# Density, mean nearest-neighbour distance and formation energy: results for crystals that contain tantalum

This table covers 13 crystals that contain tantalum. Listed are density, mean nearest-neighbour distance and formation energy, calculated at the SCAN level with VASP. The mean atomic mass is not a calculated result. It follows from the formula.

```
crystal                    density (g/cm³)  mean nearest-neighbour distance (Å)  mean atomic mass (u)  formation energy (eV/atom)
Ta3GeSn2 (P3m1)                      10.60                                2.685                142.15                        0.39
NaMg14Ta (P-6m2)                      2.56                                3.058                 34.01                        0.14
TaNbC (P3m1)                         11.46                                2.183                 95.29                       -0.61
TaN (rock salt)                      15.38                                2.191                 97.48                       -0.90
TaNbCo6 (P-6m2)                      11.30                                2.445                 78.43                       -0.09
TiTa2N (P4/nmm)                      12.67                                2.213                105.94                       -0.89
TaN (WC type)                        15.16                                2.220                 97.48                       -1.29
TiTaC2 (P-6m2)                        9.64                                2.163                 63.21                       -0.11
MgTaO3 (cubic perovskite)             6.77                                2.144                 50.65                       -2.42
TaZnO3 (cubic perovskite)             7.93                                2.139                 58.87                       -2.07
HfTaAl4 (F-43m)                       8.04                                2.720                 77.89                       -0.33
TaVSi (P4/nmm)                        9.44                                2.483                 86.66                       -0.20
TaCrN2 (Imm2)                        11.47                                2.110                 65.24                       -0.91
```

- Values of formation energy range from -2.42 eV/atom for MgTaO3 to 0.39 eV/atom for Ta3GeSn2.
- Mean nearest-neighbour distance and formation energy tend to rise together: where mean nearest-neighbour distance is larger, formation energy is usually higher.
- TaN (WC type) and TiTaC2 run against this tendency. TaN (WC type) has the larger mean nearest-neighbour distance, 2.220 Å against 2.163 Å, yet its formation energy is lower: -1.29 eV/atom against -0.11 eV/atom.
- A similar mean nearest-neighbour distance does not mean a similar formation energy: TiTaC2 and MgTaO3 have 2.163 Å and 2.144 Å, but -0.11 eV/atom and -2.42 eV/atom.